The table below lists the elastic constant C12 and elastic constant C44 of 9 crystals that contain oxygen. All values were calculated with rigid-ion Morse in LAMMPS.

| crystal | C12 (GPa) | C44 (GPa) |
|---|---|---|
| MnZnO2 (P3m1) | 104 | 30.09 |
| Sr3ZnO4 (Pm-3m) | 34 | 34.02 |
| CaZnFe4O8 (R3m) | 130 | 51.42 |
| Ca3ZnO4 (Pm-3m) | 53 | 52.58 |
| LiAlO2 (P4_12_12) | 117 | 53.10 |
| Ba2SrZr3O9 (P4/mmm) | 80 | 77.76 |
| Sr2ZrSnO6 (P4/mmm) | 130 | 79.10 |
| Mg2ZrO4 (spinel) | 153 | 84.63 |
| ZrO2 (rutile) | 248 | 119.18 |

Broadly speaking, the elastic constant C44 increases with the elastic constant C12 in this set, so that a higher elastic constant C12 generally means a higher elastic constant C44. The tendency does not hold for every pair. Compare CaZnFe4O8 and Ba2SrZr3O9: CaZnFe4O8 has the higher elastic constant C12 (130 GPa against 80 GPa), while its elastic constant C44 is lower (51.42 GPa against 77.76 GPa).

Not every crystal in this list is known to be makeable. Calculations of this kind cannot decide that, and some of these crystals exist only on paper.